This screening covered 10 point defects in crystals that contain lithium. Their change in volume per atom, gap between filled and empty levels and distance to the site's neighbours were computed with PBEsol in the unnamed code and are collected in the table.

\begin{tabular}{lrrrrr}
\hline
crystal & crystal structure & defect & change in volume (\%) & gap between filled and empty levels (eV) & mean distance to neighbours (Å) \\
\hline
LiInO2 & I4\_1/amd & 25\% Mg & 2.087 & 0.000 & 2.136 \\
BaLiP & P-62m & 16.7\% Se & 0.257 & 0.000 & 3.197 \\
LiGe2N3 & Cmc2\_1 & O-doped, cell of 36 atoms & 1.238 & 0.000 & 1.876 \\
Li2TaNbO6 & R3 & Sn-doped, cell of 40 atoms & 0.660 & 0.000 & 2.057 \\
LiO & P6\_3/mmc & Zn-doped, cell of 72 atoms & 0.986 & 0.000 & 2.101 \\
LiVMnO4 & Cmcm & 6.25\% N & -1.427 & 0.045 & 1.788 \\
KLi4NbO5 & P-1 & Mo-doped, cell of 44 atoms & -0.147 & 0.444 & 1.934 \\
LiInTe2 & I-42d & Na-doped, cell of 32 atoms & 2.209 & 1.431 & 2.950 \\
KLiSe & P4/nmm & Ag-doped, cell of 48 atoms & 0.455 & 2.344 & 2.706 \\
LiAlO2 & P4\_12\_12 & Ga-doped, cell of 32 atoms & 0.881 & 4.404 & 1.843 \\
\hline
\end{tabular}

We see no consistent pattern linking distance to the site's neighbours to gap between filled and empty levels among these crystals. With almost equal distance to the site's neighbours, 1.876 Å for O-doped LiGe2N3 and 1.843 Å for Ga-doped LiAlO2, the two crystals still differ clearly in gap between filled and empty levels: 0.000 eV and 4.404 eV.